Lattice parameter c and density of states near the Fermi level of crystals of space group R-3m that contain nitrogen

For each of 6 crystals of space group R-3m that contain nitrogen, the lattice parameter c and density of states near the Fermi level were calculated with optPBE-vdW, using VASP, and are entered in the table.

| crystal | c (Å) | DOS within 0.2 eV of the Fermi level (states/eV per atom) |
|---|---|---|
| TiMoN2 | 15.153 | 0.58 |
| TiVN2 | 14.476 | 0.58 |
| TiNbN2 | 15.213 | 0.45 |
| TiAlN2 | 14.757 | 0.36 |
| CdSiN2 | 16.846 | 0.21 |
| CdGeN2 | 17.132 | 0.18 |

Most crystals with a higher density of states near the Fermi level have a smaller lattice parameter c, but the trend is not strict. Against the trend, TiMoN2 has a lattice parameter c of 15.153 Å, larger than the 14.757 Å of TiAlN2, even though its density of states near the Fermi level of 0.58 states/eV per atom is higher than the 0.36 states/eV per atom of TiAlN2.